Table of density, volume per atom and minimum direct gap for crystals that contain titanium

The table lists the density, volume per atom and minimum direct gap of 11 crystals that contain titanium. All values were calculated with LDA in CP2K.

| crystal | density (g/cm³) | volume per atom (Å³) | minimum direct gap (eV) |
|---|---|---|---|
| ZrTiPb2O6 (Fm-3m) | 8.48 | 12.713 | 2.3 |
| ZrTiPb2O6 (I4mm) | 8.33 | 12.948 | 2.5 |
| TiNiSn (half-Heusler) | 7.66 | 16.269 | 1.2 |
| Zr3TiO8 (P-43m) | 5.93 | 10.484 | 3.4 |
| Ti2CdSnO6 (R3) | 5.82 | 12.067 | 1.8 |
| ZrTiO4 (Pmmn) | 5.59 | 10.051 | 2.2 |
| TiNiSi (half-Heusler) | 5.50 | 13.563 | 1.3 |
| ZrTi2GeO8 (P2) | 4.64 | 11.550 | 2.7 |
| TiSn3S8 (R-3m) | 4.27 | 21.393 | 0.3 |
| KScTi2O6 (Amm2) | 4.06 | 11.281 | 3.0 |
| Ti2SiPbO8 (P3m1) | 2.73 | 23.283 | 2.2 |

The largest volume per atom in the table belongs to Ti2SiPbO8, with 23.283 Å³. The smallest belongs to ZrTiO4, with 10.051 Å³. Crystals with a larger volume per atom mostly have a smaller minimum direct gap. ZrTi2GeO8 and ZrTiO4 go against this tendency. ZrTi2GeO8 has the larger volume per atom, 11.550 Å³ against 10.051 Å³. Yet its minimum direct gap is larger, 2.7 eV against 2.2 eV. Taken together, the 5 crystals that contain zirconium average 11.549 Å³ in volume per atom. The remaining crystals average 16.309 Å³.